The table lists the ionisation energy, electron affinity and band gap of 9 films with (100) faces, all calculated with WC in SIESTA. All crystals entered the calculations in structures previously relaxed with PBE.

```
crystal           crystal structure    film  ionisation energy (eV)  electron affinity (eV)  band gap (eV)
LaClO(100)                   P4/nmm   8.3 Å                    5.81                     1.5           4.28
HfO2(100)                  P4_2/nmc  14.4 Å                    5.74                     2.0           3.73
ZrO2(100)                  P4_2/nmc   5.4 Å                    4.86                     2.2           2.62
Al2O3(100)                     C2/m  11.6 Å                    7.07                     2.8           4.23
In5As2P3(100)                 I-4m2   4.3 Å                    5.12                     3.5           1.64
Cd3Hg2Te4Se(100)              I-4m2   4.6 Å                    5.28                     3.6           1.72
Ga4InAs5(100)                  Imm2   8.3 Å                    4.92                     3.8           1.13
PdSeS(100)                   Pca2_1   8.8 Å                    5.21                     4.6           0.63
SiGeO4(100)                    Cmmm   6.1 Å                    8.17                     5.2           2.95
```

At the top of the electron affinity range stands SiGeO4(100) with 5.2 eV. At the bottom stands LaClO(100) with 1.5 eV. In most pairs of crystals, the one with the larger band gap has the smaller electron affinity. Compare SiGeO4(100) and In5As2P3(100): the band gap is 2.95 eV for SiGeO4(100) and 1.64 eV for In5As2P3(100), while the electron affinity is 5.2 eV and 3.5 eV. Against the tendency, the electron affinity of SiGeO4(100) is larger. The mean electron affinity is 2.7 eV for the 5 crystals that contain oxygen and 3.9 eV for the remaining ones.